**Table of density, Young's modulus and mean nearest-neighbour distance for crystals of space group Pm**

This section reports calculated values of the density, Young's modulus and mean nearest-neighbour distance for 7 crystals of space group Pm. All calculations were carried out in MACE 0.3.16 at the MACE-MPA-0+D3(BJ) level.

| crystal | density (g/cm³) | Young's modulus (GPa) | mean nearest-neighbour distance (Å) |
|---|---|---|---|
| MgZn2CdS4 | 3.8 | 62 | 2.3673 |
| MgZn2CdSe4 | 4.8 | 49 | 2.4947 |
| MgZn2CdTe4 | 5.1 | 41 | 2.6929 |
| Zn2CdHgSe2S2 | 5.7 | 49 | 2.4324 |
| Zn2CdHgSe3S | 5.9 | 46 | 2.4710 |
| HfSnSe2S2 | 6.0 | 46 | 2.5871 |
| HfPtSe3S | 8.2 | 57 | 2.5024 |

The highest Young's modulus in the table belongs to MgZn2CdS4 (62 GPa), whereas the lowest Young's modulus is found for MgZn2CdTe4 (41 GPa). The data suggest an inverse link between mean nearest-neighbour distance and Young's modulus, in the sense that a lower Young's modulus is mostly found together with a larger mean nearest-neighbour distance. A counterexample is provided by HfPtSe3S and Zn2CdHgSe3S. The former has the larger mean nearest-neighbour distance, 2.5024 Å as opposed to 2.4710 Å, but the higher Young's modulus, 57 GPa as opposed to 46 GPa. Along the series MgZn2CdS4 62 GPa, MgZn2CdSe4 49 GPa, MgZn2CdTe4 41 GPa, in which a single element is replaced by the next one down its group, the Young's modulus falls at each step.